Consider the following 9 crystals that contain silicon. Their density and transverse speed of sound were calculated using SevenNet 0.13.0 at the SevenNet-l3i5 level, and the results are given in the table.

```
crystal              density (g/cm³)  transverse speed of sound (km/s)
Si7C (Pmm2)                    2.446                               4.4
Mg3NiSi2O8 (Pmc2_1)            3.534                               4.5
Si4Ge5Sn (Cm)                  4.261                               2.8
ZrSiC2 (R3m)                   4.279                               3.4
ZrTi3Si4 (Pmc2_1)              4.585                               4.2
La2SiGeO7 (Cm)                 4.750                               2.7
FeSi2 (P4/mmm)                 4.944                               3.5
SiGeO4 (Cmmm)                  5.189                               5.5
Hf2SiGeO8 (Cmm2)               7.557                               3.9
```

At one end of the range of densities stands Hf2SiGeO8, with 7.557 g/cm³. At the other end is Si7C, with 2.446 g/cm³. No clear tendency links the densities to the transverse speeds of sound of these crystals.